Density, lattice parameter a and density of states near the Fermi level of crystals of space group P-62m that contain silicon

Here we compare 8 crystals of space group P-62m that contain silicon by their density, lattice parameter a and density of states near the Fermi level. Every value comes from an r2SCAN+rVV10 calculation in the unnamed plane-wave code.

```
crystal,density (g/cm³),a (Å),DOS within 0.2 eV of the Fermi level (states/eV per atom)
TiNiSi,5.795,6.0426,0.6
Pt2Si,16.056,6.4610,0.2
HfTiSi,8.290,6.9658,0.5
Pd2Si,9.548,6.4634,0.2
ZrTiSi,5.292,7.0144,0.6
TiPdSi,6.894,6.3950,0.5
ZrPdSi,7.645,6.6195,0.4
Cu2Si,7.200,6.8698,0.2
```

Between TiNiSi, at 6.0426 Å, and ZrTiSi, at 7.0144 Å, lie the lattice parameters a of all the other crystals. The lattice parameters a scatter without a clear trend when we order the crystals by density.